## Films that contain sulfur and their ionisation energy and minimum direct gap

What follows is a table of 10 films that contain sulfur with their ionisation energy and minimum direct gap. None of the values is measured. All were calculated at the PBE level using GPAW. The crystal structures were relaxed beforehand with r2SCAN.

| crystal | crystal structure | film | ionisation energy (eV) | minimum direct gap (eV) |
|---|---|---|---|---|
| MgS(001) | rock salt | 10.4 Å | 5.6 | 3.313 |
| Zn2BeSeS2(010) | Imm2 | 11.1 Å | 5.8 | 2.668 |
| ZnS(001) | P4_2/mnm | 7.6 Å | 6.2 | 2.660 |
| K2S(111) | antifluorite | 4.2 Å | 3.0 | 1.764 |
| BaS(11-20) | NiAs type | 6.6 Å | 3.8 | 1.544 |
| GeSnSeS(11-20) | R3m | 4.0 Å | 4.6 | 1.529 |
| CdHgS2(100) | Pmn2_1 | 8.5 Å | 5.9 | 1.423 |
| Pb2SeS(11-20) | R-3m | 8.6 Å | 4.4 | 1.298 |
| PbS(11-20) | P6_3mc | 6.2 Å | 5.0 | 1.179 |
| CuInS2(110) | I-42d | 9.7 Å | 5.1 | 0.669 |

Of all the crystals listed, ZnS(001) has the highest ionisation energy (6.2 eV) and K2S(111) the lowest (3.0 eV). In this set, the minimum direct gap does not follow the ionisation energy in any recognisable way. A close match in ionisation energy does not guarantee one in minimum direct gap. Zn2BeSeS2(010) and CdHgS2(100), at 5.8 eV and 5.9 eV, have minimum direct gaps of 2.668 eV and 1.423 eV.